Maximum atomic spin moment and band gap on the k-point mesh across crystals of space group Imma

Ran 18 crystals of space group Imma in VASP 6.6.1 with r2SCAN. The table lists the resulting maximum atomic spin moment and band gap on the k-point mesh. Before these runs, all structures were relaxed with PBE+U. Gaps under 0.1 eV are given as zero. Mean atomic mass here is a formula value, not an output of the runs.

```
crystal	max. spin moment of an atom (μB)	mean atomic mass (u)	gap on the k-point mesh (eV)
VCrCoO4	2.89	32.3	0.0
K2GaNiF7	1.77	30.9	3.4
LiMnNiO4	2.91	26.4	0.2
CsZnNiF6	2.18	41.2	0.4
RbZnCrF6	2.87	35.2	2.5
LiVCuO4	0.65	26.5	0.9
K2MnFeF7	4.57	29.3	0.7
RbNi2F5	1.78	37.2	0.5
RbCoCuF5	2.86	37.9	0.0
Co2NiO4	2.50	34.4	0.0
KMn2CdF7	4.61	35.9	1.3
LiNiRhO4	1.00	33.2	0.0
VAlAg2O4	1.88	44.7	0.7
Li2ZnCoF7	3.20	24.7	0.9
Li2CrNiO4	2.57	23.6	0.0
CsVCdF6	1.85	45.6	1.1
Li2MnGaF7	4.61	24.7	2.8
KNaMn2F7	4.46	27.7	0.2
```

Mean band gap on the k-point mesh for the 11 crystals that contain fluorine: 1.3 eV. For the rest: 0.3 eV. No clear link between band gap on the k-point mesh and maximum atomic spin moment in this table.